Calculations with PBE, run in GPAW 26.7.0, supply the formation energy, effective electron mass, effective hole mass and band gap of the 12 crystals of space group Cc in the table.

```
crystal   formation energy (eV/atom)  electron mass (mₑ)  hole mass (mₑ)  band gap (eV)
AlP3O9                        -2.246                0.54           3.006          5.694
ScAl2N3                       -1.410                0.89           0.780          2.942
Hf2SiN4                       -1.250                1.44           2.083          2.279
AlGaS3                        -0.863                0.31           1.543          2.085
Li2GeSe3                      -0.794                0.38           0.575          1.582
AlAgSeS                       -0.687                0.17           0.498          1.439
GeSe4C                         0.259                1.28           1.014          1.197
LiPSe2                        -0.525                0.39           0.556          0.836
AlGa2As3                      -0.391                0.04           0.108          0.688
BiSbSe3                       -0.239                0.24           0.675          0.688
Cd3TeSeS                      -0.568                0.07           0.167          0.535
GeTe4C                         0.468                0.51           0.327          0.318
```

The table shows a tendency for the effective hole mass to increase along with the effective electron mass. Compare GeTe4C with BiSbSe3: the effective electron mass of GeTe4C, 0.51 mₑ, exceeds that of BiSbSe3, 0.24 mₑ, yet the effective hole mass of GeTe4C, 0.327 mₑ, is smaller than the 0.675 mₑ of BiSbSe3. Hf2SiN4 has the largest effective electron mass in the table, 1.44 mₑ, and AlGa2As3 the smallest, 0.04 mₑ. A mean effective electron mass of 0.18 mₑ characterizes the 3 crystals that contain sulfur, while the remaining crystals average 0.63 mₑ.